### Defect formation energy, maximum gap near the Fermi level, maximum atomic spin moment and maximum shift of a host atom of point defects in crystals that contain silicon

The table below lists the defect formation energy, maximum gap near the Fermi level, maximum atomic spin moment and maximum shift of a host atom of 7 point defects in crystals that contain silicon, all calculated with r2SCAN in VASP 6.6.1.

\begin{tabular}{lrrrrrr}
\hline
crystal & crystal structure & defect & defect formation energy (eV) & max. gap near the Fermi level (eV) & max. spin moment of an atom (μB) & max. shift of a host atom (Å) \\
\hline
Si3Sn3N8 & C2 & N vacancy (site 3 of 4), cell of 27 atoms & 3.207 & 0.852 & 0.17 & 0.38 \\
BeSiAs2 & I-42d & As vacancy, cell of 31 atoms & 3.386 & 0.294 & 0.14 & 0.39 \\
LaScSi2O7 & C2 & La interstitial, cell of 34 atoms & 3.764 & 4.043 & 0.21 & 1.77 \\
Cs2SiF6 & Fm-3m & Cu interstitial, cell of 37 atoms & 3.837 & 2.192 & 0.33 & 0.01 \\
SnSiO4 & P-42\_1m & Si vacancy, cell of 23 atoms & 14.515 & 2.318 & 0.62 & 0.18 \\
SiGeO4 & Cmmm & Si vacancy, cell of 23 atoms & 15.125 & 3.778 & 0.48 & 0.19 \\
Hf2SiGeO8 & I-4 & Hf vacancy (site 1 of 2), cell of 23 atoms & 17.913 & 3.363 & 0.64 & 0.49 \\
\hline
\end{tabular}

A higher defect formation energy tended to go with a larger maximum atomic spin moment in this set. Against this tendency, the As vacancy in BeSiAs2 had a higher defect formation energy than the N vacancy in Si3Sn3N8 (3.386 eV against 3.207 eV) but a maximum atomic spin moment that was smaller (0.14 μB against 0.17 μB). We compared the 4 crystals that contain oxygen with the rest: their mean maximum atomic spin moment was 0.49 μB, compared with 0.21 μB for the others. The maximum atomic spin moment ranged from 0.14 μB for the As vacancy in BeSiAs2 to 0.64 μB for the Hf vacancy in Hf2SiGeO8, so these two crystals had the smallest and the largest maximum atomic spin moment in the set.